# Calculated formation energy and band gap of crystals of four elements

For 16 crystals of four elements, we calculated the formation energy and band gap with r2SCAN, using GPAW. The results are collected in the table below.

```
crystal	structure	formation energy (eV/atom)	band gap (eV)
TaNb2CN2	P-6m2	-1.011	0.0
Mg2ZnCdS4	C2/m	-1.178	1.8
GaCuSeS	P-4	-0.645	0.9
Hf4PtSnC4	P3m1	-0.319	0.0
TaAl2W3Mo2	C2	-0.183	0.0
TiNb2MoS8	Pm	-1.048	0.0
ZrTiTa2Si4	Pm	-0.660	0.0
Cu2AuPdSn2	P4/nmm	-0.145	0.0
ZrHfSn2O8	P2	-2.792	3.8
Mg3Zn2Cd3Te8	Pm	-0.737	1.6
Al5Ga2In3As10	Pm	-0.510	1.1
MgCdGe2As4	I-4	-0.263	0.7
HfTiSi2O8	Immm	-3.032	1.9
Ge8Te3Se2S3	C2/m	-0.077	0.2
Ba3Ti2SnO9	Cmmm	-3.061	2.7
ScAgTeS	I2_12_12_1	-1.046	1.4
```

Of all entries, Ge8Te3Se2S3 has the highest formation energy (-0.077 eV/atom), while Ba3Ti2SnO9 has the lowest (-3.061 eV/atom). As a rule, the formation energy tends to be lower where the band gap is larger.

An example that does not fit is Al5Ga2In3As10, whose band gap (1.1 eV) is larger than that of TiNb2MoS8 (0.0 eV), although its formation energy (-0.510 eV/atom) is higher than that of TiNb2MoS8 (-1.048 eV/atom). Averaged over the 3 crystals that contain oxygen, the formation energy is -2.962 eV/atom. For the rest it is -0.602 eV/atom.